### On the band gap on the k-point mesh and formation energy of crystals that contain strontium

We calculated the band gap on the k-point mesh and formation energy of 19 crystals that contain strontium with PBE+U, using VASP, and the results are given below. Zero stands for any gap under 0.1 eV. The mean atomic mass was derived from the formula rather than computed.

| crystal | structure | gap on the k-point mesh (eV) | formation energy (eV/atom) | mean atomic mass (u) |
|---|---|---|---|---|
| SrYNi2O5 | P4/mmm | 0.0 | -2.33 | 41.55 |
| Ba2Sr2Ni3F14 | P-62m | 5.1 | -3.40 | 42.47 |
| Sr8CaEuSi6 | I4/m | 0.0 | -0.41 | 66.34 |
| Sr2VSO6 | P-1 | 0.9 | -2.32 | 35.42 |
| Sr2CoIrO6 | P-1 | 0.2 | -2.12 | 52.24 |
| SrSm3Ni2O8 | Amm2 | 0.6 | -2.84 | 56.01 |
| Sr3LaMn2O8 | Amm2 | 0.0 | -2.90 | 45.69 |
| SrNbNi4O8 | P4/m | 0.0 | -1.42 | 38.81 |
| SrTi2V2O9 | P1 | 1.4 | -3.04 | 30.66 |
| Sr2Ca2Mn2O7 | P2_1/c | 1.6 | -2.78 | 36.71 |
| Sr6V5O15 | P1 | 0.6 | -2.89 | 39.25 |
| SrVFeF7 | C2 | 2.2 | -3.31 | 32.74 |
| Sr2Gd2Mg9Au7 | P-4m2 | 0.0 | -0.50 | 104.36 |
| Sr2MnO3 | C2/c | 2.1 | -2.67 | 46.36 |
| Sr2Mn3O5 | C2/m | 0.9 | -2.35 | 42.00 |
| SrGd2Al2O7 | I4/mmm | 3.6 | -3.61 | 47.34 |
| BaSr2Mn6O12 | P3 | 0.3 | -2.28 | 39.72 |
| BaSr2V6O15 | C2 | 1.3 | -2.75 | 35.76 |
| Sr5V2Cr3O14 | P1 | 1.0 | -2.82 | 38.33 |

Crystals with a larger band gap on the k-point mesh mostly had a lower formation energy. This did not hold for Sr2VSO6 and Sr3LaMn2O8. Sr2VSO6 had a larger band gap on the k-point mesh (0.9 eV, against 0.0 eV for Sr3LaMn2O8), and yet its formation energy was higher: -2.32 eV/atom against -2.90 eV/atom. The tendency also failed for Sr2MnO3 and Sr6V5O15. Here Sr2MnO3 was the crystal with the larger band gap on the k-point mesh, 2.1 eV compared with 0.6 eV, and still its formation energy was higher than that of Sr6V5O15: -2.67 eV/atom against -2.89 eV/atom. For the crystals that contain barium, 3 in all, the mean band gap on the k-point mesh came to 2.2 eV. The others averaged 0.9 eV.